**A comparison of single layers by density of states near the Fermi level and work function**

For this report I calculated the density of states near the Fermi level and work function of 10 single layers with r2SCAN, using the unnamed plane-wave code, and the results are collected in the table. All structures were taken from an earlier relaxation with PBE+D3(BJ).

```
crystal   DOS within 0.2 eV of the Fermi level (states/eV per atom)  work function (eV)
ReMo4S10                                                      0.318               4.398
ReWSe4                                                        0.357               4.438
ReMoSe4                                                       0.408               4.474
WTe2                                                          0.147               4.486
Bi3Se4                                                        0.347               4.567
TaSnSe4                                                       0.398               5.365
VS2                                                           0.750               5.560
Ta4MoS10                                                      0.461               5.992
NbWS4                                                         0.442               6.061
VMoS4                                                         0.486               6.074
```

Crystals with a larger work function mostly have a higher density of states near the Fermi level as well, though this is a tendency and not a strict rule. I noticed at least one case that does not fit. With 4.486 eV, the work function of WTe2 is larger than the 4.438 eV of ReWSe4, but the density of states near the Fermi level of WTe2 is lower, at 0.147 states/eV per atom against 0.357 states/eV per atom.